Each row is one of 13 crystals that contain indium. The mean nearest-neighbour distance and bulk modulus come from calculations with GFN1-xTB. The program was tblite.

\begin{tabular}{lrrr}
\hline
crystal & structure & mean nearest-neighbour distance (Å) & bulk modulus (GPa) \\
\hline
GaIn2AsP2 & I-4m2 & 2.51 & 66.13 \\
AlGaInP3 & Pc & 2.42 & 71.06 \\
InP & zinc blende & 2.59 & 67.82 \\
Al5In2P7 & I-4m2 & 2.43 & 69.93 \\
AlGaInP3 & Cc & 2.41 & 71.87 \\
In2AsP & P3m1 & 2.59 & 60.56 \\
Ga5InAs3P3 & Cm & 2.45 & 65.49 \\
ScIn5N6 & Cm & 2.08 & 75.58 \\
In6AsP5 & P3m1 & 2.59 & 65.17 \\
AlGaIn3P5 & C222\_1 & 2.49 & 70.88 \\
AlIn5P6 & P3m1 & 2.53 & 67.78 \\
AlGaIn2P4 & P-4m2 & 2.45 & 71.88 \\
AlGa3In2P6 & Cm & 2.49 & 61.25 \\
\hline
\end{tabular}

Compare the mean nearest-neighbour distance with the bulk modulus. In most cases the crystal whose mean nearest-neighbour distance is larger has the lower bulk modulus. InP and AlGa3In2P6 break the pattern. With 2.59 Å against 2.49 Å, InP has the larger mean nearest-neighbour distance. Its bulk modulus of 67.82 GPa is higher than the 61.25 GPa of AlGa3In2P6. Split the table in two. The 4 crystals that contain arsenic have a mean bulk modulus of 64.34 GPa. The others have a mean of 69.78 GPa.

Whether each crystal can be made is not shown by these calculations. Some exist only on paper.